Computed density of states near the Fermi level and work function for a set of sheets that contain sulfur

Using GPAW with PBE, I calculated the density of states near the Fermi level and work function of 11 sheets that contain sulfur, and these are the values. All structures come from an earlier relaxation with PBE+D3(BJ).

```
crystal           form  DOS within 0.2 eV of the Fermi level (states/eV per atom)  work function (eV)
TaNbS4        2 layers                                                       0.74               6.081
ZrMo2S6       2 layers                                                       0.58               6.080
NbMoS4    single layer                                                       0.49               5.982
InAsS4    single layer                                                       0.35               5.977
NbWS4     single layer                                                       0.45               5.919
MoSnS4    single layer                                                       0.36               5.908
TiSnSe3S      3 layers                                                       0.22               5.697
TaNbPdS6  single layer                                                       0.16               5.604
VS2           3 layers                                                       0.69               5.509
MoSO      single layer                                                       0.52               5.143
ReMoS4        2 layers                                                       0.46               4.418
```

I find no clear link between the work function and the density of states near the Fermi level in this set. TaNbS4 has the largest work function in the table (6.081 eV), and ReMoS4 has the smallest work function (4.418 eV).